The 8 films with (111) faces in the table below are compared by their minimum direct gap, electron affinity and ionisation energy. Every entry is a calculated value, obtained with r2SCAN as implemented in GPAW 26.7.0. Before these calculations, the structures were relaxed with a different method, PBEsol.

\begin{tabular}{lrrrrr}
\hline
crystal & crystal structure & film & minimum direct gap (eV) & electron affinity (eV) & ionisation energy (eV) \\
\hline
Cs2HfCl6(111) & Fm-3m & 11.9 Å & 4.764 & 2.428 & 7.2 \\
PbF2(111) & fluorite & 10.2 Å & 4.729 & 2.151 & 6.8 \\
Li2O(111) & antifluorite & 10.6 Å & 3.426 & 0.706 & 4.1 \\
Si(111) & diamond & 9.4 Å, H-capped & 2.165 & 3.639 & 5.0 \\
Si4H(111) & – & 13 Å, H-capped, H at the surface & 2.079 & 3.726 & 4.9 \\
Si4Br(111) & – & 13 Å, H-capped, Br at the surface & 1.897 & 4.518 & 5.5 \\
Si4F(111) & – & 13 Å, H-capped, F at the surface & 1.749 & 5.722 & 6.7 \\
Ge(111) & diamond & 19.7 Å, H-capped & 0.551 & 3.948 & 4.5 \\
\hline
\end{tabular}

The table points to an inverse tendency: the electron affinity mostly declines as the minimum direct gap grows. The trend fails for Cs2HfCl6(111) against Li2O(111): Cs2HfCl6(111) leads in minimum direct gap (4.764 eV against 3.426 eV), but its electron affinity is larger (2.428 eV against 0.706 eV).

Averaged over the 4 crystals that contain silicon, the minimum direct gap is 1.973 eV. For the remainder, the average is 3.368 eV. Of all the entries, Cs2HfCl6(111) shows the largest minimum direct gap and Ge(111) the smallest: 4.764 eV against 0.551 eV.